# Table of elastic constant C44 and Young's modulus for crystals that contain bismuth

The table lists 9 crystals that contain bismuth together with their elastic constant C44 and Young's modulus, as calculated with r2SCAN+rVV10 in the unnamed code.

| crystal | C44 (GPa) | Young's modulus (GPa) |
|---|---|---|
| LaBiTe2O (P4/nmm) | 5.7 | 50.96 |
| LaBiI2O2 (P4mm) | 9.0 | 47.43 |
| InGe2BiS5 (P3m1) | 16.3 | 42.23 |
| Bi2Te2Se (R-3m) | 17.7 | 47.22 |
| Bi5Sb3 (R3m) | 20.4 | 51.30 |
| Bi5SbTe3Se3 (P3m1) | 23.7 | 51.49 |
| Bi5AsTe3Se3 (P3m1) | 25.0 | 54.79 |
| Ca4Bi2O (I4/mmm) | 28.5 | 85.17 |
| SrBi2O6 (P-31m) | 39.6 | 101.13 |

The elastic constant C44 is highest for SrBi2O6 and lowest for LaBiTe2O, with values of 39.6 GPa and 5.7 GPa. On the whole, the elastic constant C44 follows the Young's modulus upward, although some crystals may not fit the trend. The trend does not hold for LaBiTe2O compared with InGe2BiS5. With 50.96 GPa against 42.23 GPa, LaBiTe2O has the higher Young's modulus, but its elastic constant C44 of 5.7 GPa is lower than that of InGe2BiS5, which is 16.3 GPa. Compare LaBiTe2O and Bi5SbTe3Se3. Their Young's modulus values, 50.96 GPa and 51.49 GPa, are nearly equal, whereas their elastic constant C44 values, 5.7 GPa and 23.7 GPa, are clearly apart.